This table holds 10 point defects in crystals that contain tellurium. The distance to the site's neighbours, change in volume per atom and maximum gap near the Fermi level shown for each were calculated with rev-vdW-DF2 in VASP 6.6.1.

```
crystal     crystal structure                      defect  mean distance to neighbours (Å)  change in volume (%)  max. gap near the Fermi level (eV)
Sb2TeSe2                  R3m                    14.3% Bi                           3.0387                   0.4                               0.287
Ge2Bi2Te5               P-3m1   P-doped, cell of 36 atoms                           2.8596                  -2.2                               0.592
GeSb4Te7                P-3m1  Zn-doped, cell of 36 atoms                           3.1384                  -1.0                               0.344
Ge2BiAsTe5               P3m1                       5% Br                           3.1152                  -0.3                               0.338
WMoTe2Se2                P3m1                    8.33% Sb                           2.7852                  -0.7                               0.293
GeBi2Te4                  R3m  Si-doped, cell of 28 atoms                           2.9917                  -2.4                               0.338
Sc4GeTe7                P-3m1  As-doped, cell of 36 atoms                           2.8307                  -2.0                               0.279
Sb2Te2Se                  R3m  Ti-doped, cell of 35 atoms                           2.7471                  -1.1                               0.400
Ge2Sb2Te5               P-3m1  Zn-doped, cell of 36 atoms                           3.0420                  -1.6                               0.474
W2TeSeS2                 P3m1  Mo-doped, cell of 24 atoms                           2.5697                  -0.1                               0.522
```

Sorting the table by maximum gap near the Fermi level does not bring the change in volume per atom values into any recognizable order.